For 7 point defects in crystals that contain carbon, gap between filled and empty levels and defect formation energy were calculated with PBEsol, using GPAW 26.7.0. The results are collected below.

```
crystal,crystal structure,defect,gap between filled and empty levels (eV),defect formation energy (eV)
SiSnC2,P3m1,"Sn-on-Si antisite (site 1 of 2), cell of 32 atoms",1.1,1.6
C,diamond,"C vacancy, cell of 31 atoms",0.0,6.6
TiSi3C4,P3m1,"Ti interstitial, cell of 33 atoms",0.0,3.2
Si4SnC5,R3m,"C-on-Si antisite (site 2 of 4), cell of 30 atoms",0.3,4.1
Si2Ge2SnC,P3m1,"Sn-on-Ge antisite (next to 4 Si), cell of 24 atoms",0.0,0.9
Si2PbC3,P6_3mc,"C-on-Si antisite (site 2 of 2), cell of 36 atoms",0.4,4.6
VAlC2,P6_3mc,"H interstitial, cell of 33 atoms",0.0,0.1
```

The table shows no clear relation between gap between filled and empty levels and defect formation energy. The highest defect formation energy belongs to the C vacancy in C with 6.6 eV, the lowest defect formation energy to the H interstitial in VAlC2 with 0.1 eV.

The energies refer to neutral defects and to atoms taken from or returned to the pure elements.